### Refractive index and maximum zone-centre phonon frequency without LO shift of crystals that contain yttrium

The table lists refractive index and maximum zone-centre phonon frequency without LO shift for 12 crystals that contain yttrium, calculated with PBEsol in VASP 6.6.1.

```json
[
  {"crystal": "YAl2N3", "structure": "Immm", "long-wavelength refractive index": 2.70, "max. phonon at Γ, no LO shift (cm⁻¹)": 652},
  {"crystal": "YTaO4", "structure": "I-4m2", "long-wavelength refractive index": 2.12, "max. phonon at Γ, no LO shift (cm⁻¹)": 708},
  {"crystal": "YAlN2", "structure": "P-4m2", "long-wavelength refractive index": 2.54, "max. phonon at Γ, no LO shift (cm⁻¹)": 608},
  {"crystal": "YAlO3", "structure": "R-3c", "long-wavelength refractive index": 2.07, "max. phonon at Γ, no LO shift (cm⁻¹)": 763},
  {"crystal": "LuYH6O6", "structure": "P-6", "long-wavelength refractive index": 1.87, "max. phonon at Γ, no LO shift (cm⁻¹)": 3650},
  {"crystal": "Y2O3", "structure": "R-3c", "long-wavelength refractive index": 2.05, "max. phonon at Γ, no LO shift (cm⁻¹)": 578},
  {"crystal": "LaYScAlO6", "structure": "R3", "long-wavelength refractive index": 2.14, "max. phonon at Γ, no LO shift (cm⁻¹)": 712},
  {"crystal": "YInN2", "structure": "P3m1", "long-wavelength refractive index": 3.08, "max. phonon at Γ, no LO shift (cm⁻¹)": 523},
  {"crystal": "CsYO2", "structure": "P6_3/mmc", "long-wavelength refractive index": 2.00, "max. phonon at Γ, no LO shift (cm⁻¹)": 506},
  {"crystal": "YAlS3", "structure": "R-3c", "long-wavelength refractive index": 2.87, "max. phonon at Γ, no LO shift (cm⁻¹)": 403},
  {"crystal": "YTaO4", "structure": "Cmmm", "long-wavelength refractive index": 2.22, "max. phonon at Γ, no LO shift (cm⁻¹)": 803},
  {"crystal": "LiYO2", "structure": "I4_1/amd", "long-wavelength refractive index": 1.96, "max. phonon at Γ, no LO shift (cm⁻¹)": 505}
]
```

No clear relation between refractive index and maximum zone-centre phonon frequency without LO shift is seen in this table.